## Computed outward shift of the neighbours, maximum shift of a host atom and gap between filled and empty levels for a set of point defects in crystals that contain silicon

This entry collects outward shift of the neighbours, maximum shift of a host atom and gap between filled and empty levels for 8 point defects in crystals that contain silicon. The values come from LDA calculations carried out in the unnamed code.

```
crystal,crystal structure,defect,mean outward shift of neighbours (Å),max. shift of a host atom (Å),gap between filled and empty levels (eV)
SiGe9,R3m,"Ge vacancy (site 5 of 9), cell of 29 atoms",-0.38,0.502,0.00
Si7SnC8,F-43m,"C vacancy (next to 3 Si and 1 Sn), cell of 31 atoms",-0.03,0.498,0.00
RuSi,P2_13,"Ru vacancy, cell of 31 atoms",-0.07,0.163,0.00
Si11Sn,R3,"Si vacancy (site 2 of 7), cell of 23 atoms",-0.26,0.578,0.00
Si5GeN8,I-4,"Si vacancy (site 1 of 2), cell of 55 atoms",0.13,0.239,0.24
Si7Ge8Sn,F-43m,"Ge-on-Si antisite (site 1 of 2), cell of 32 atoms",0.04,0.038,0.27
Si3SnC4,P-43m,"Sn-on-Si antisite, cell of 64 atoms",0.21,0.208,1.64
SiO2,P4_2/mnm,"O vacancy, cell of 23 atoms",-0.05,0.077,3.75
```

There is a broad tendency for the maximum shift of a host atom to fall as the gap between filled and empty levels rises, with some exceptions. Compare the Si vacancy in Si5GeN8 and the Ru vacancy in RuSi: the gap between filled and empty levels is larger for the Si vacancy in Si5GeN8 (0.24 eV as opposed to 0.00 eV), yet the maximum shift of a host atom of the Si vacancy in Si5GeN8 is larger, at 0.239 Å against 0.163 Å.